Calculated density of states near the Fermi level, Fermi velocity and volume per atom across crystals of two elements

Using GPAW with r2SCAN, we calculated the density of states near the Fermi level, Fermi velocity and volume per atom of 10 crystals of two elements, and the results are collected in the table. The mean atomic mass needs no calculation beyond the formula itself.

```
crystal,mean atomic mass (u),DOS within 0.2 eV of the Fermi level (states/eV per atom),mean Fermi velocity (×10⁵ m/s),volume per atom (Å³)
LaTe (rock salt),133.3,0.671,6.7,34.13
MoB2 (P6/mmm),39.2,0.479,6.6,8.75
SnSe (CsCl type),98.8,0.483,6.6,24.59
TaGe (rock salt),126.8,0.583,6.2,17.91
NiSn (CsCl type),88.7,0.516,6.2,15.84
IrRu3 (Pmm2),123.9,0.810,6.0,13.71
PdTe (wurtzite),117.0,0.814,5.6,26.16
YTe (zinc blende),108.3,0.610,5.0,40.05
Ca3Al (Fm-3m),36.8,0.690,4.1,31.32
Co2Ni (CdI2 type),58.9,0.883,3.6,10.70
```

Among all entries, LaTe shows the highest Fermi velocity (6.7 ×10⁵ m/s) and Co2Ni the lowest (3.6 ×10⁵ m/s). In general, a higher density of states near the Fermi level goes with a lower Fermi velocity in this table. LaTe and NiSn run against this tendency: LaTe has the higher density of states near the Fermi level of the two (0.671 states/eV per atom against 0.516 states/eV per atom), yet its Fermi velocity is higher (6.7 ×10⁵ m/s against 6.2 ×10⁵ m/s).